Listed here are the band gap, electron affinity and ionisation energy of 11 films with (001) faces, each value calculated with PBE in CP2K. The structures used here were relaxed beforehand with PBEsol.

```
crystal       crystal structure    film  band gap (eV)  electron affinity (eV)  ionisation energy (eV)
NbNO(001)                P2_1/c   7.6 Å            1.7                     5.1                    6.79
MnWO4(001)                 P2/c   5.0 Å            1.9                     4.0                    5.85
Al2O3(001)                 C2/m  21.9 Å            2.8                     3.9                    6.78
ZnP2(001)              P4_32_12   9.2 Å            1.4                     3.6                    5.00
Al2SiO5(001)               Cmcm  13.6 Å            4.8                     3.1                    7.87
ScAlO3(001)                Pnma   9.8 Å            3.6                     2.9                    6.47
CaMgSi(001)                Pnma   8.2 Å            0.2                     2.5                    2.70
LiMgN(001)                 Pnma  10.0 Å            0.5                     2.4                    2.84
HfTiO4(001)                P2_1  10.1 Å            2.7                     1.8                    4.44
MgZr2O5(001)               Cmcm  15.6 Å            3.9                     1.5                    5.38
CaF2(001)                  Pnma  13.9 Å            6.6                     1.0                    7.62
```

Crystals with a larger band gap mostly have a higher ionisation energy as well. The tendency does not hold for MgZr2O5(001) and NbNO(001). The band gap of MgZr2O5(001) is larger (3.9 eV against 1.7 eV), but its ionisation energy (5.38 eV) is lower than that of NbNO(001) (6.79 eV).